Calculations with PBE in the unnamed plane-wave code yielded the gap between filled and empty levels and maximum shift of a host atom of 7 point defects in crystals that contain selenium, which are listed below.

| crystal | crystal structure | defect | gap between filled and empty levels (eV) | max. shift of a host atom (Å) |
|---|---|---|---|---|
| CrAgSe2 | R3m | F interstitial, +1% biaxial strain in the (0001) plane, cell of 29 atoms | 0.000 | 1.86 |
| SnPb6Se7 | I4/mmm | Pb interstitial, cell of 29 atoms | 0.000 | 0.54 |
| Cd2Hg3Te3Se2 | Cm | F interstitial, cell of 31 atoms | 0.000 | 0.33 |
| MnSe | R-3m | Mn interstitial, cell of 29 atoms | 0.000 | 0.26 |
| Sc2SeO2 | I4/mmm | Se vacancy, cell of 44 atoms | 0.032 | 0.54 |
| NaLuSeS | I4_1md | S vacancy, cell of 31 atoms | 0.080 | 0.25 |
| Ge4Se7S | C2 | S-on-Se antisite (site 3 of 4), cell of 36 atoms | 1.738 | 0.09 |

The largest maximum shift of a host atom in the table is that of the F interstitial in CrAgSe2, at 1.86 Å, whereas the S-on-Se antisite in Ge4Se7S, at 0.09 Å, has the smallest. For most of the crystals, a larger maximum shift of a host atom goes together with a smaller gap between filled and empty levels. Not all crystals follow this pattern. The maximum shift of a host atom is larger for the Se vacancy in Sc2SeO2 (0.54 Å) than for the Mn interstitial in MnSe (0.26 Å), whereas the gap between filled and empty levels of the Se vacancy in Sc2SeO2 (0.032 eV) is larger than that of the Mn interstitial in MnSe (0.000 eV).